### Elastic constant C44, elastic constant C11, elastic constant C33 and volume per atom for a set of crystals that contain hafnium

Each row is one of 11 crystals that contain hafnium. The columns give the elastic constant C44, elastic constant C11, elastic constant C33 and volume per atom. These are calculated values, obtained with MACE-MPA-0+D3(BJ) in MACE.

```
crystal                C44 (GPa)  C11 (GPa)  C33 (GPa)  volume per atom (Å³)
Hf4Ti2SiGeO16 (P-4m2)      44.41        369        423                11.768
Zr3Hf4TiS16 (P-3m1)         7.56        155         45                21.515
HfTiPb2O6 (P4/mmm)         80.17        296        316                13.284
HfZnO3 (R3c)               78.13        235        225                11.708
ZrHf2Se5S (P3m1)           10.55        117         38                23.819
HfSi5N8 (R-3m)            203.78        592        615                 9.116
Hf3Si3N8 (P-6)             22.23        158        271                13.135
Zr2HfSnO8 (I-4)            24.22        437        298                11.502
Hf2TiSe3S3 (P3m1)           8.77        129         54                21.772
Hf2Se3S (P-3m1)            15.39        124         50                23.345
MgHfO3 (R32)               79.08        269        255                11.516
```

- The volume per atom is largest for ZrHf2Se5S and smallest for HfSi5N8. The values are 23.819 Å³ and 9.116 Å³.
- Sorting by elastic constant C11 roughly reverses the order by volume per atom. Crystals with a higher elastic constant C11 mostly have a smaller volume per atom.
- Hf4Ti2SiGeO16 is an exception. Its elastic constant C11 is higher than that of MgHfO3 (369 GPa against 269 GPa). Yet its volume per atom is larger: 11.768 Å³ against 11.516 Å³.
- Compare Zr3Hf4TiS16 (elastic constant C11 155 GPa, volume per atom 21.515 Å³) with Hf3Si3N8 (elastic constant C11 158 GPa, volume per atom 13.135 Å³). The elastic constant C11 is close, the volume per atom is clearly different.
- The 4 crystals that contain sulfur have a mean volume per atom of 22.613 Å³. The others have a mean of 11.718 Å³.